The table below lists the density, volume per atom and lattice parameter c of 18 crystals of space group Pmm2 that contain selenium, calculated with rev-vdW-DF2 in CP2K. The mean atomic mass is determined by the formula and does not depend on the calculations.

| crystal | density (g/cm³) | mean atomic mass (u) | volume per atom (Å³) | c (Å) |
|---|---|---|---|---|
| Zn2CdHgTe2Se2 | 6.0 | 107 | 29.608 | 6.223 |
| TiNb2MoSe8 | 6.1 | 80 | 21.976 | 5.989 |
| WMo3Se8 | 7.3 | 92 | 21.037 | 5.756 |
| ReW3Se8 | 9.1 | 114 | 20.927 | 5.745 |
| HfWMo2Se8 | 7.5 | 99 | 21.858 | 5.903 |
| W3SnSe8 | 7.9 | 108 | 22.711 | 6.191 |
| ZnHgTeSe | 6.6 | 118 | 29.781 | 6.238 |
| Mo2SeS3 | 5.4 | 61 | 18.881 | 5.575 |
| ZnCdTeSe | 5.4 | 96 | 29.397 | 6.203 |
| Nb2MoSnSe8 | 6.1 | 86 | 23.332 | 6.312 |
| Hf3WSe8 | 7.8 | 113 | 24.009 | 6.221 |
| Nb2WMoSe8 | 7.0 | 91 | 21.674 | 5.879 |
| W3MoSe8 | 8.4 | 107 | 21.014 | 5.747 |
| Cd2Sn2Te3Se | 6.4 | 116 | 29.991 | 4.395 |
| Hf2WMoSe8 | 7.7 | 106 | 22.882 | 6.080 |
| TiW2MoSe8 | 7.4 | 95 | 21.298 | 5.843 |
| ZrW3Se8 | 8.0 | 106 | 21.950 | 5.916 |
| TaNb2MoSe8 | 6.8 | 91 | 22.182 | 5.953 |

The lattice parameter c ranges from 4.395 Å for Cd2Sn2Te3Se to 6.312 Å for Nb2MoSnSe8. On the whole, the lattice parameter c is larger where the volume per atom is larger. Cd2Sn2Te3Se and TiNb2MoSe8 go against this tendency. The volume per atom is larger for Cd2Sn2Te3Se (29.991 Å³) than for TiNb2MoSe8 (21.976 Å³), whereas the lattice parameter c of Cd2Sn2Te3Se, 4.395 Å, is smaller than that of TiNb2MoSe8, 5.989 Å.